## Entropy at 298 K, Poisson's ratio, maximum zone-centre phonon frequency without LO shift and heat capacity at 300 K of crystals that contain tungsten

We report the entropy at 298 K, Poisson's ratio, maximum zone-centre phonon frequency without LO shift and heat capacity at 300 K of 9 crystals that contain tungsten. The values were obtained from PBEsol calculations in VASP 6.6.1.

\begin{tabular}{lrrrr}
\hline
crystal & entropy at 298 K (J/(K·mol of atoms)) & Poisson's ratio & max. phonon at Γ, no LO shift (cm⁻¹) & isobaric heat capacity at 300 K (J/(K·mol of atoms)) \\
\hline
BaWO4 (I4\_1/a) & 26.03 & 0.3233 & 916 & 19.7 \\
TaW3 (Fm-3m) & 32.81 & 0.3066 & 205 & 24.1 \\
Pt2W (Immm) & 36.90 & 0.2914 & 190 & 24.7 \\
TaWN (P4/nmm) & 24.46 & 0.2681 & 604 & 20.9 \\
WMo (P4/nmm) & 30.76 & 0.2998 & 230 & 24.0 \\
TaW2Mo (F-43m) & 31.58 & 0.3056 & 232 & 23.9 \\
TaNbRuW (F-43m) & 32.63 & 0.3023 & 247 & 24.1 \\
TaW2 (Fmmm) & 33.43 & 0.3170 & 195 & 24.2 \\
CoW2B2 (Immm) & 20.43 & 0.2405 & 653 & 19.9 \\
\hline
\end{tabular}

There is a tendency for the heat capacity at 300 K to be lower where the maximum zone-centre phonon frequency without LO shift is higher. TaNbRuW and WMo run against this tendency. TaNbRuW has the higher maximum zone-centre phonon frequency without LO shift of the two (247 cm⁻¹ against 230 cm⁻¹), yet its heat capacity at 300 K is higher (24.1 J/(K·mol of atoms) against 24.0 J/(K·mol of atoms)). Across the table, the maximum zone-centre phonon frequency without LO shift spans from 190 cm⁻¹ for Pt2W up to 916 cm⁻¹ for BaWO4.